### Table of formation energy and volume per atom for crystals of space group F-43m that contain lead

This entry collects 6 crystals of space group F-43m that contain lead. For each one I list the formation energy and volume per atom, calculated in VASP at the PBE+D3(BJ) level.

\begin{tabular}{lrr}
\hline
crystal & formation energy (eV/atom) & volume per atom (Å³) \\
\hline
Zn2CdPb & 0.25 & 21.355 \\
CdAg2Pb & 0.13 & 21.180 \\
Mg2CdPb & 0.04 & 23.913 \\
LiAlAuPb & -0.01 & 19.910 \\
Na2CdPb & -0.17 & 24.498 \\
Li2CdPb & -0.26 & 20.069 \\
\hline
\end{tabular}

The formation energy of Zn2CdPb, 0.25 eV/atom, is the highest formation energy here, while that of Li2CdPb, -0.26 eV/atom, is the lowest formation energy. I checked whether the volume per atom tracks the formation energy, and in this set it does not in any clear way.